Below you will find 9 point defects in crystals that contain oxygen with their maximum atomic spin moment and maximum gap near the Fermi level, all of them computed with LDA in GPAW 26.7.0. The relaxation of the structures was done separately, with PBEsol, before these calculations.

| crystal | crystal structure | defect | max. spin moment of an atom (μB) | max. gap near the Fermi level (eV) |
|---|---|---|---|---|
| ZnSiO3 | R32 | Cu-doped, cell of 40 atoms | 0.59 | 2.3 |
| ScAlBi2O6 | R3 | 25% Cd | 0.12 | 2.5 |
| Al2O3 | C2/m | 8.33% N | 0.28 | 3.1 |
| MgZnSiO4 | I2_12_12_1 | Zn vacancy, cell of 27 atoms | 0.17 | 3.6 |
| Ca3P2O8 | R-3m | 25% Si | 0.15 | 5.4 |
| TeSO6 | R-3 | V-doped, cell of 32 atoms | 0.06 | 1.3 |
| SiGeO4 | Pmn2_1 | 6.25% N | 0.29 | 1.8 |
| CaH2CClO3 | C2/m | Li interstitial, cell of 33 atoms | 0.10 | 3.1 |
| GeO2 | P3_221 | 16.7% Bi | 0.18 | 2.2 |

Of all the crystals here, Ca3P2O8 with 25% Si has the largest maximum gap near the Fermi level (5.4 eV), while V-doped TeSO6 has the smallest (1.3 eV). I don't see a clear connection between the maximum atomic spin moment and the maximum gap near the Fermi level in these results.